## Mean nearest-neighbour distance, density and Fermi velocity of crystals that contain thallium

Listed below are 10 crystals that contain thallium with their mean nearest-neighbour distance, density and Fermi velocity, as calculated with LDA in SIESTA. The mean atomic mass listed for each crystal followed from its formula and was not computed.

\begin{tabular}{lrrrr}
\hline
crystal & mean nearest-neighbour distance (Å) & mean atomic mass (u) & density (g/cm³) & mean Fermi velocity (×10⁵ m/s) \\
\hline
TlBAsP (R3m) & 2.146 & 80.3 & 6.8 & 6.04 \\
TiTlSeO (Pmm2) & 2.246 & 86.8 & 6.7 & 2.96 \\
InTlP2 (P4/mmm) & 2.653 & 95.3 & 7.1 & 8.62 \\
HfTlIrRu (F-43m) & 2.777 & 169.0 & 17.0 & 4.08 \\
InTlPt (half-Heusler) & 2.784 & 171.4 & 12.9 & 9.28 \\
InTlAs2 (P4/mmm) & 2.866 & 117.3 & 8.2 & 8.06 \\
InTlSb2 (P4/mmm) & 3.134 & 140.7 & 8.5 & 8.53 \\
InTlBi2 (P4/mmm) & 3.289 & 184.3 & 10.6 & 9.33 \\
TlBi (CsCl type) & 3.350 & 206.7 & 11.9 & 10.96 \\
TlBi (R-3m) & 3.437 & 206.7 & 11.7 & 10.06 \\
\hline
\end{tabular}

A higher Fermi velocity mostly went together with a higher mean atomic mass. An exception was InTlP2: its Fermi velocity of 8.62 ×10⁵ m/s was higher than the 4.08 ×10⁵ m/s of HfTlIrRu, yet its mean atomic mass, 95.3 u, was lower than that of HfTlIrRu, 169.0 u. The 3 crystals that contain bismuth had a mean Fermi velocity of 10.12 ×10⁵ m/s, the others a mean of 6.80 ×10⁵ m/s. Of the crystals listed, TlBi (CsCl type) had the highest Fermi velocity, 10.96 ×10⁵ m/s, and TiTlSeO had the lowest Fermi velocity, 2.96 ×10⁵ m/s.

With LDA, volumes usually come out slightly below measured values. The densities recorded here were therefore expected to be slightly too high.